Results for oxygen-doped crystals that contain chlorine: maximum gap near the Fermi level and distance to the site's neighbours

We calculated the maximum gap near the Fermi level and distance to the site's neighbours of 7 oxygen-doped crystals that contain chlorine with PBEsol, using Quantum ESPRESSO, and the results are given below.

| crystal | crystal structure | defect | max. gap near the Fermi level (eV) | mean distance to neighbours (Å) |
|---|---|---|---|---|
| LiCl | Immm | O-doped, +1.6% biaxial strain in the (110) plane, cell of 32 atoms | 5.3 | 2.3244 |
| KCl | rock salt | O-doped, cell of 32 atoms | 4.0 | 2.9413 |
| Cs3BrCl2 | P-3m1 | O-doped, cell of 24 atoms | 2.9 | 3.2585 |
| Li5NCl2 | R-3m | O-doped, cell of 32 atoms | 2.2 | 2.0993 |
| Cs2TiCl6 | Fm-3m | O-doped, cell of 36 atoms | 2.1 | 1.6507 |
| Sr2NCl | R-3m | O-doped, +1% biaxial strain in the (0001) plane, cell of 28 atoms | 1.7 | 2.6391 |
| AgCl | R-3m | O-doped, +2.4% biaxial strain in the (111) plane, cell of 32 atoms | 0.5 | 2.4265 |

In this set, the maximum gap near the Fermi level did not follow the distance to the site's neighbours in any recognisable pattern. Of all entries, the distance to the site's neighbours was largest for O-doped Cs3BrCl2 (3.2585 Å) and smallest for O-doped Cs2TiCl6 (1.6507 Å).